The table lists volume per atom, formation energy and density for 16 crystals that contain zinc, calculated with PBEsol in VASP 6.6.1.

<table>
<tr><th>crystal</th><th>volume per atom (Å³)</th><th>formation energy (eV/atom)</th><th>density (g/cm³)</th></tr>
<tr><td>Zn5CdSb4 (P-42m)</td><td>25.331</td><td>0.180</td><td>6.1</td></tr>
<tr><td>Zn5Sb (R32)</td><td>18.537</td><td>0.122</td><td>6.7</td></tr>
<tr><td>ZnB12C2 (R-3m)</td><td>7.685</td><td>0.035</td><td>3.2</td></tr>
<tr><td>MgZn2Hg (Heusler)</td><td>17.543</td><td>0.015</td><td>8.4</td></tr>
<tr><td>ZnTe (rock salt)</td><td>22.691</td><td>-0.164</td><td>7.1</td></tr>
<tr><td>MnZn4Ni3 (P4/mmm)</td><td>11.837</td><td>-0.175</td><td>8.6</td></tr>
<tr><td>ZnIn4As4S (R3m)</td><td>26.619</td><td>-0.261</td><td>5.3</td></tr>
<tr><td>ZnCuAgSnSe4 (P1)</td><td>24.152</td><td>-0.339</td><td>5.8</td></tr>
<tr><td>Zn5CdTe6 (P31m)</td><td>28.903</td><td>-0.388</td><td>5.8</td></tr>
<tr><td>Zn2Cd2Te2SeS (Pm)</td><td>27.126</td><td>-0.470</td><td>5.5</td></tr>
<tr><td>ZnCd3Se4 (Pmc2_1)</td><td>26.645</td><td>-0.580</td><td>5.6</td></tr>
<tr><td>Zn4Pb4SeS7 (Cm)</td><td>23.589</td><td>-0.592</td><td>6.1</td></tr>
<tr><td>La2ZnPd2Sn (Pc)</td><td>22.795</td><td>-0.718</td><td>8.2</td></tr>
<tr><td>ZnGe2O3 (C2/m)</td><td>13.630</td><td>-1.214</td><td>5.3</td></tr>
<tr><td>Zn2CdO3 (Cm)</td><td>13.211</td><td>-1.287</td><td>6.1</td></tr>
<tr><td>MgZnSn2O6 (R3)</td><td>11.403</td><td>-1.910</td><td>6.2</td></tr>
</table>

In this set, density does not follow formation energy in any clear way. Of all entries, Zn5CdSb4 has the highest formation energy, 0.180 eV/atom, and MgZnSn2O6 the lowest formation energy, -1.910 eV/atom. For the 3 crystals that contain oxygen, mean formation energy is -1.470 eV/atom. For all others it is -0.257 eV/atom.